The table below lists defect formation energy, outward shift of the neighbours and maximum shift of a host atom for 10 point defects in crystals that contain zirconium. These are calculated values, obtained with MACE-MPA-0 using MACE.

```
crystal	crystal structure	defect	defect formation energy (eV)	mean outward shift of neighbours (Å)	max. shift of a host atom (Å)
Zr2Al4C5	R-3m	Al vacancy (site 1 of 2), cell of 43 atoms	4.163	0.782	1.03
Ba2ZrTiO6	Fm-3m	Ti-on-Zr antisite, cell of 40 atoms	0.694	-0.081	0.18
SrSc2ZrO6	Pmc2_1	Sc vacancy, cell of 39 atoms	10.604	0.255	0.77
Zr3Hf3CN5	P2/m	Zr vacancy (next to 6 N), cell of 23 atoms	2.805	0.069	0.08
ZrRuP	P-62m	Ru-on-P antisite (next to 6 Ru and 3 Zr), cell of 27 atoms	2.732	0.076	0.23
Ba4Zr3SnO12	P4/mmm	O vacancy (site 2 of 5), cell of 39 atoms	5.305	0.086	0.23
ZrTiO4	I-4m2	Ti-on-Zr antisite, cell of 30 atoms	0.835	-0.111	0.12
Zr3HfO8	Pmm2	Zr vacancy (site 2 of 2), cell of 23 atoms	15.161	0.257	0.29
ZrAl3	I4/mmm	Zr vacancy, cell of 35 atoms	1.119	-0.060	0.22
ZrTiAl2Sb2	F222	Ti vacancy, cell of 35 atoms	1.734	0.006	0.10
```

The largest outward shift of the neighbours in the table belongs to the Al vacancy in Zr2Al4C5 (0.782 Å), and the smallest to the Ti-on-Zr antisite in ZrTiO4 (−0.111 Å). In most cases, a crystal whose defect formation energy is higher also has an outward shift of the neighbours that is larger. The Sc vacancy in SrSc2ZrO6 goes against this. Its defect formation energy is higher than that of the Al vacancy in Zr2Al4C5 (10.604 eV against 4.163 eV), yet its outward shift of the neighbours is smaller (0.255 Å against 0.782 Å). All defects here are neutral. Their energies refer to atoms exchanged with the pure elements.